Calculated lattice parameter a and basal-plane Drude plasma energy of crystals of space group P-3m1 that contain sulfur

We calculated the lattice parameter a and basal-plane Drude plasma energy for 7 crystals of space group P-3m1 that contain sulfur with r2SCAN in the unnamed plane-wave code, and the results are listed below.

| crystal | a (Å) | basal-plane Drude plasma energy (eV) |
|---|---|---|
| La3Sb2S | 4.49 | 3.118 |
| Y3Sb2S | 4.24 | 3.719 |
| Lu3Sb2S | 4.14 | 3.949 |
| Sc3Sb2S | 3.98 | 3.643 |
| KTiS2 | 3.58 | 3.567 |
| TiAgS2 | 3.50 | 4.106 |
| TiCuS2 | 3.46 | 4.555 |

The lattice parameter a and the basal-plane Drude plasma energy tend to move in opposite directions: where the lattice parameter a is larger, the basal-plane Drude plasma energy is mostly lower. Y3Sb2S and KTiS2 go against this. With 4.24 Å, Y3Sb2S has the larger lattice parameter a (for KTiS2 it is 3.58 Å), but the basal-plane Drude plasma energy of Y3Sb2S, 3.719 eV, is higher than that of KTiS2, 3.567 eV. Look at the series Sc3Sb2S 3.643 eV, Y3Sb2S 3.719 eV, La3Sb2S 3.118 eV. Only one element is swapped, each time for the next one down its group, yet the basal-plane Drude plasma energy does not move in one direction throughout.